Films that contain silver: calculated work function and mean nearest-neighbour distance

Calculations with PBEsol, run in the unnamed plane-wave code, gave the work function and mean nearest-neighbour distance of 10 films that contain silver, which are listed in the table.

| crystal | crystal structure | film | work function (eV) | mean nearest-neighbour distance (Å) |
|---|---|---|---|---|
| Sc5NiAg4(110) | – | 9 Å, Ag at the surface | 3.5 | 2.735 |
| Li4Cd2CuAg(110) | – | 9 Å, Cu at the surface | 3.7 | 2.631 |
| InAgSn(010) | Amm2 | 6.9 Å | 4.2 | 2.877 |
| CoAgSn2(100) | Pmn2_1 | 5.8 Å | 4.3 | 2.509 |
| AgSi4(100) | Fmmm | 7.4 Å | 4.4 | 2.411 |
| Mg3Ag3Sn2(0001) | – | 10 Å, Ag at the surface | 4.5 | 2.873 |
| Ni3Ag2Sn2(010) | Cm | 8.0 Å | 4.6 | 2.490 |
| AgMo(010) | P2_1/m | 6.1 Å | 4.6 | 2.537 |
| NiCuAg4Sn2(100) | – | 9 Å, Cu at the surface | 4.7 | 2.758 |
| Ag2Pd7(11-20) | P-31m | 9.6 Å | 5.0 | 2.692 |

Comparing the mean nearest-neighbour distance with the work function gave no clear pattern for the crystals in the table. The largest work function in the table was found for Ag2Pd7(11-20) (5.0 eV), the smallest work function for Sc5NiAg4(110) (3.5 eV).